## Band gaps calculated for crystals that contain gallium

Listed here are 12 crystals that contain gallium together with their band gaps, which were obtained from revTPSS calculations in VASP. For every crystal, the structure entering these calculations had first been relaxed with PBEsol. Unlike the other columns, the mean atomic mass comes from the formula alone, not from the calculations.

```
crystal                mean atomic mass (u)  band gap (eV)
Al3GaO6 (R-3)                          24.7          4.944
Sc2AlGaO6 (R3)                         28.3          4.904
Y2ScAlGa4N8 (P3m1)                     40.0          1.782
LiGaS2 (P-3m1)                         35.2          1.547
Y2GaInN4 (R3m)                         52.3          1.075
AlGaIn4P6 (P3m1)                       61.8          0.827
AlGa2SbP2 (I-4m2)                      58.4          0.589
GaIn3As4 (P-43m)                       89.2          0.000
GaFe2Au (Heusler)                      94.6          0.000
La2Al3Ga3Pd3Pt (P3m1)                  90.2          0.000
SrGa2H2 (P-3m1)                        45.8          0.000
Ga5Sb2As2P (R3m)                       77.3          0.000
```

Splitting the table into the 6 crystals that contain aluminium and the rest gives mean values of band gap of 2.174 eV and 0.437 eV, respectively. Crystals with a larger band gap tend to have a lower mean atomic mass. Compared with SrGa2H2, AlGaIn4P6 has a larger band gap (0.827 eV vs. 0.000 eV) and still a higher mean atomic mass (61.8 u vs. 45.8 u), contrary to the trend.